Point defects in crystals that contain silicon: maximum gap near the Fermi level and maximum atomic spin moment

Here are 7 point defects in crystals that contain silicon with their maximum gap near the Fermi level and maximum atomic spin moment. These values come from MS2 calculations run in VASP. The crystal structures were relaxed beforehand with PBEsol, not with the method used for these values.

| crystal | crystal structure | defect | max. gap near the Fermi level (eV) | max. spin moment of an atom (μB) |
|---|---|---|---|---|
| SiO2 | P3_121 | 5.56% N | 3.65 | 0.6 |
| MgSiN2 | I-42d | Si vacancy, cell of 31 atoms | 1.82 | 0.6 |
| Si3GeO8 | C2 | Si vacancy (site 1 of 2), cell of 23 atoms | 2.47 | 0.8 |
| HfSiC2 | P3m1 | In-doped, cell of 36 atoms | 0.64 | 0.1 |
| Si3N4 | I-43d | N vacancy, cell of 27 atoms | 1.99 | 0.1 |
| SiGe2Sn3N8 | Pm | Ge vacancy (site 2 of 2), cell of 27 atoms | 0.55 | 0.7 |
| Ni2SiO4 | spinel | Ga-doped, cell of 28 atoms | 1.70 | 1.6 |

The mean maximum atomic spin moment is 1.0 μB for the 3 crystals that contain oxygen and 0.4 μB for all the others. Maximum gap near the Fermi level and maximum atomic spin moment don't seem to be connected in any obvious way here.